### Table of shear modulus and maximum zone-centre phonon frequency without LO shift for crystals of four elements

Using UPET, I obtained the shear modulus and maximum zone-centre phonon frequency without LO shift of 9 crystals of four elements at the PET-OMat-S level. These calculated values are listed in the table.

```
crystal,structure,shear modulus (GPa),"max. phonon at Γ, no LO shift (cm⁻¹)"
Ta2WMoC4,Amm2,186.8,659.1
Si5SnPbC5,P3,102.2,741.0
La3ScAl2O9,P4/mmm,56.8,747.5
TiPt7Si5Ge3,Pm,44.3,380.0
CoPdSi2Ge2,R-3m,39.7,316.6
AlGa2In2P5,I-4m2,39.0,425.1
Ga2InSbN2,Imm2,38.3,601.3
MgZn2Se2S,Cmc2_1,23.9,325.7
CoAgAu4Sn6,P3m1,19.9,218.9
```

Crystals with a higher shear modulus tend to have a higher maximum zone-centre phonon frequency without LO shift as well, although the trend is not strict. I find a departure from this tendency in Ta2WMoC4 and La3ScAl2O9. The shear modulus is 186.8 GPa for Ta2WMoC4 and 56.8 GPa for La3ScAl2O9, so it is higher for Ta2WMoC4, yet the maximum zone-centre phonon frequency without LO shift of Ta2WMoC4, 659.1 cm⁻¹, is lower than the 747.5 cm⁻¹ of La3ScAl2O9. The calculated shear modulus is lowest for CoAgAu4Sn6, with 19.9 GPa, and highest for Ta2WMoC4, with 186.8 GPa. Whether all of these crystals can be prepared is not addressed by calculations of this type, and several of them have so far been proposed only on paper.